Here you will find 15 titanium-doped crystals that contain oxygen, each with its change in volume per atom and distance to the site's neighbours. None of these values are measured. They come from MACE-MPA-0+D3(BJ) calculations run in MACE 0.3.16.

| crystal | crystal structure | defect | change in volume (%) | mean distance to neighbours (Å) |
|---|---|---|---|---|
| HfSi2SnO8 | I-4m2 | Ti-doped, cell of 48 atoms | -1.1 | 2.137 |
| Bi2SiO5 | Cmc2_1 | Ti-doped, cell of 32 atoms | -1.0 | 2.115 |
| LiNbO2 | P6_3/mmc | Ti-doped, +1% biaxial strain in the (0001) plane, cell of 32 atoms | -0.2 | 2.114 |
| AlGaBi2O6 | R3 | Ti-doped, cell of 40 atoms | -1.6 | 2.081 |
| Ba2ZrSnO6 | Fm-3m | Ti-doped, cell of 40 atoms | -1.3 | 2.018 |
| GaIn3O6 | R3 | Ti-doped, cell of 40 atoms | 0.4 | 2.005 |
| LiNbZnO4 | P4_122 | Ti-doped, cell of 28 atoms | -1.4 | 2.005 |
| Sc2Si2O7 | C2/m | Ti-doped, cell of 33 atoms | -2.1 | 2.004 |
| Al2O3 | R-3c | Ti-doped, cell of 40 atoms | 1.2 | 1.980 |
| AlInO3 | P6_3/mmc | Ti-doped, cell of 40 atoms | 1.2 | 1.918 |
| CaWO4 | I4_1/a | Ti-doped, cell of 24 atoms | -3.9 | 1.882 |
| KNbO3 | R3m | Ti-doped, cell of 35 atoms | -1.0 | 1.873 |
| Ba3SrNb2O9 | P-3m1 | Ti-doped, cell of 30 atoms | -1.7 | 1.845 |
| YVO4 | I4_1/amd | Ti-doped, cell of 36 atoms | 0.6 | 1.819 |
| ScVO4 | I4_1/amd | Ti-doped, cell of 48 atoms | 0.4 | 1.814 |

On average, the change in volume per atom is 0.3 % for the 3 crystals that contain aluminium, and -1.0 % for the rest. We see no clear connection between the change in volume per atom and the distance to the site's neighbours of these crystals.